The entries in the table are the band gap and electron affinity of 9 films that contain lead, computed with HSE06 in VASP 6.6.1. The atomic positions and cell shapes had already been relaxed with r2SCAN before the present calculations.

```
crystal           crystal structure    film  band gap (eV)  electron affinity (eV)
PbO2(100)                    rutile   7.5 Å          1.307                   7.134
PbSe2(100)                   I4/mcm  12.8 Å          0.516                   4.592
Pb3Se2S(001)                   Immm  19.2 Å          0.779                   4.048
CdPb4Te5(110)                  I4/m  21.2 Å          0.999                   3.849
CdPb4Te4S(11-20)                R3m   4.4 Å          1.857                   3.425
SnPb2Se3(11-20)               P-3m1   8.6 Å          1.341                   3.395
SnPbTe2(110)                 P4/mmm  12.7 Å          1.104                   3.395
PbSe(001)                 rock salt  12.4 Å          1.544                   3.255
Pb2TeS(11-20)                  R-3m   4.4 Å          2.086                   3.098
```

If the crystals are compared in pairs, the one with the larger electron affinity mostly has the smaller band gap. PbO2(100) and Pb3Se2S(001) show that the rule can fail. The electron affinity is larger for PbO2(100) (7.134 eV) than for Pb3Se2S(001) (4.048 eV), whereas the band gap is larger for PbO2(100) (1.307 eV) than for Pb3Se2S(001) (0.779 eV). With 3.425 eV and 3.395 eV, CdPb4Te4S(11-20) and SnPbTe2(110) are close in electron affinity, yet their band gap is 1.857 eV and 1.104 eV respectively. Among the entries, 3 crystals contain sulfur. Their band gap averages 1.574 eV, while the others average 1.135 eV.